Calculated band gaps of crystals of space group R-3m that contain bismuth

This table holds calculated band gaps for 6 crystals of space group R-3m that contain bismuth. The calculations were done in Elk at the PBEsol level. We took the crystal structures from an earlier relaxation with PBE. The mean atomic mass column needs no calculation, since it follows from the formula alone.

```json
[
  {"crystal": "CuBiO2", "band gap (eV)": 0.000, "mean atomic mass (u)": 76.13},
  {"crystal": "AgBiO2", "band gap (eV)": 0.000, "mean atomic mass (u)": 87.21},
  {"crystal": "NaBiO2", "band gap (eV)": 0.911, "mean atomic mass (u)": 65.99},
  {"crystal": "Bi", "band gap (eV)": 0.000, "mean atomic mass (u)": 208.98},
  {"crystal": "KBiO2", "band gap (eV)": 0.862, "mean atomic mass (u)": 70.02},
  {"crystal": "LiBiO2", "band gap (eV)": 1.095, "mean atomic mass (u)": 61.98}
]
```

If one sorts the crystals by band gap, the mean atomic mass mostly moves the other way: a larger band gap tends to come with a lower mean atomic mass. The series LiBiO2 1.095 eV, NaBiO2 0.911 eV, KBiO2 0.862 eV replaces one element by the next heavier member of its group each time. The band gap drops with every replacement.

Band gaps calculated with PBEsol are usually smaller than measured ones.